**Table of shear modulus, Debye temperature, volume per atom and longitudinal speed of sound for crystals of two elements**

The table below lists the shear modulus, Debye temperature, volume per atom and longitudinal speed of sound of 16 crystals of two elements. All values were calculated with GFN1-xTB in tblite 0.8.0.

```
crystal  structure  shear modulus (GPa)  elastic Debye temperature (K)  volume per atom (Å³)  longitudinal speed of sound (km/s)
AlP       wurtzite                 36.7                         484.82                21.506                                 7.3
Si7Sn           Pm                 39.0                         433.91                22.964                                 6.8
Si5Sn         Imm2                 39.2                         417.79                23.263                                 6.7
Si5Sn       P2_1/m                 38.9                         414.05                23.341                                 6.6
RhRu11        Amm2                134.3                         458.48                14.083                                 5.7
Ge3C         P-4m2                 46.6                         376.72                18.279                                 5.5
NbW6          Fmmm                134.3                         366.27                16.919                                 5.2
Si5Sn3       P-4m2                 28.0                         298.83                25.677                                 5.2
CrW7          C2/m                132.8                         366.58                16.490                                 5.2
Ge7C         P-43m                 36.4                         322.12                21.260                                 5.1
SiGe7         P3m1                 34.1                         312.25                24.028                                 5.0
ZrSe2         Pa-3                 36.4                         288.94                23.375                                 4.6
Ge7Sn3        Imm2                 29.4                         259.97                26.486                                 4.4
Ge11Pb        P3m1                 25.1                         243.15                25.552                                 4.2
SiSn2         P3m1                 18.5                         209.12                29.762                                 4.1
ZrSe2       P2_1/c                 26.2                         243.90                23.283                                 3.7
```

The shear modulus and the volume per atom tend to run in opposite directions here. Where the shear modulus is higher, the volume per atom is mostly smaller. One exception is Si5Sn (Imm2). Its shear modulus is higher than that of Ge7C (39.2 GPa against 36.4 GPa), yet its volume per atom is larger (23.263 Å³ against 21.260 Å³). Another case that does not follow the tendency involves SiGe7 and ZrSe2 (P2_1/c). With 34.1 GPa, the shear modulus of SiGe7 is higher than the 26.2 GPa of ZrSe2 (P2_1/c), while the volume per atom of SiGe7 is larger, 24.028 Å³ against 23.283 Å³. Averaged over the 6 crystals that contain tin, the volume per atom is 25.249 Å³, compared with 20.477 Å³ for the rest.